## Results for crystals that contain iridium: basal-plane product of resistivity and mean free path and basal-plane phonon-limited resistivity at 300 K

I used the unnamed code with PBEsol to calculate the basal-plane product of resistivity and mean free path and basal-plane phonon-limited resistivity at 300 K for 7 crystals that contain iridium. The table gives the values I obtained.

```json
[
  {"crystal": "IrRu3", "structure": "P-6m2", "basal-plane product of resistivity and mean free path (×10⁻¹⁶ Ω m²)": 5.03, "basal-plane phonon-limited resistivity at 300 K (μΩ cm)": 7.07},
  {"crystal": "NbAl2Ir", "structure": "P4/mmm", "basal-plane product of resistivity and mean free path (×10⁻¹⁶ Ω m²)": 9.05, "basal-plane phonon-limited resistivity at 300 K (μΩ cm)": 15.94},
  {"crystal": "Pt3Ir", "structure": "P4/mmm", "basal-plane product of resistivity and mean free path (×10⁻¹⁶ Ω m²)": 4.18, "basal-plane phonon-limited resistivity at 300 K (μΩ cm)": 10.58},
  {"crystal": "LaIr2Si2", "structure": "I4/mmm", "basal-plane product of resistivity and mean free path (×10⁻¹⁶ Ω m²)": 22.37, "basal-plane phonon-limited resistivity at 300 K (μΩ cm)": 34.00},
  {"crystal": "AlCuIrRu", "structure": "P3m1", "basal-plane product of resistivity and mean free path (×10⁻¹⁶ Ω m²)": 9.41, "basal-plane phonon-limited resistivity at 300 K (μΩ cm)": 25.66},
  {"crystal": "CuIr2", "structure": "I4/mcm", "basal-plane product of resistivity and mean free path (×10⁻¹⁶ Ω m²)": 12.24, "basal-plane phonon-limited resistivity at 300 K (μΩ cm)": 163.65},
  {"crystal": "In2Ir", "structure": "I4/mcm", "basal-plane product of resistivity and mean free path (×10⁻¹⁶ Ω m²)": 8.97, "basal-plane phonon-limited resistivity at 300 K (μΩ cm)": 15.20}
]
```

At the top of the range for basal-plane phonon-limited resistivity at 300 K is CuIr2 with 163.65 μΩ cm, and at the bottom is IrRu3 with 7.07 μΩ cm. In general I found that a higher basal-plane phonon-limited resistivity at 300 K goes together with a larger basal-plane product of resistivity and mean free path, but not in every case. I noticed at least one case that does not fit. With 10.58 μΩ cm, the basal-plane phonon-limited resistivity at 300 K of Pt3Ir is higher than the 7.07 μΩ cm of IrRu3, but the basal-plane product of resistivity and mean free path of Pt3Ir is smaller, at 4.18 ×10⁻¹⁶ Ω m² against 5.03 ×10⁻¹⁶ Ω m².